**Ionisation energy, electron affinity and band gap of films with (11-20) faces**

For 13 films with (11-20) faces, we worked out the ionisation energy, electron affinity and band gap. The method was PBE, and the program was GPAW. The table shows the values. The crystal structures were relaxed with LDA before these calculations.

| crystal | crystal structure | film | ionisation energy (eV) | electron affinity (eV) | band gap (eV) |
|---|---|---|---|---|---|
| LiZnSb(11-20) | P6_3mc | 6.5 Å | 4.35 | 4.0 | 0.3 |
| InCuO2(11-20) | P6_3/mmc | 4.9 Å | 4.36 | 4.1 | 0.3 |
| SnPbTe2(11-20) | R-3m | 8.9 Å | 4.46 | 3.9 | 0.6 |
| AlGaInAs3(11-20) | – | 8 Å, As at the surface | 4.97 | 3.9 | 1.1 |
| Al2Ga2In2As5N(11-20) | – | 8 Å, N at the surface | 4.97 | 4.0 | 1.0 |
| In3AsP2(11-20) | P3m1 | 6.3 Å | 5.01 | 4.5 | 0.5 |
| HgZnTe2(11-20) | R3m | 4.4 Å | 5.04 | 3.2 | 1.8 |
| Al2Ga2In2As5P(11-20) | – | 8 Å, P at the surface | 5.06 | 3.9 | 1.2 |
| Mg2ZnCdO4(11-20) | P3m1 | 4.9 Å | 5.58 | 3.7 | 1.9 |
| LiBSe2(11-20) | P3m1 | 3.5 Å | 5.60 | 3.3 | 2.3 |
| MgCdTe2(11-20) | P3m1 | 9.1 Å | 5.61 | 3.4 | 2.2 |
| BN(11-20) | wurtzite | 3.8 Å | 6.00 | 3.9 | 2.1 |
| AlGaO3(11-20) | R3c | 9.7 Å | 7.06 | 4.7 | 2.4 |

AlGaO3(11-20) has the highest ionisation energy in the table, at 7.06 eV. LiZnSb(11-20) has the lowest ionisation energy, at 4.35 eV. Crystals with a higher ionisation energy mostly have a larger band gap as well. This is a trend, not a strict rule. Compare BN(11-20) with LiBSe2(11-20). The ionisation energy is higher for BN(11-20) (6.00 eV) than for LiBSe2(11-20) (5.60 eV). But the band gap of BN(11-20) (2.1 eV) is smaller than that of LiBSe2(11-20) (2.3 eV).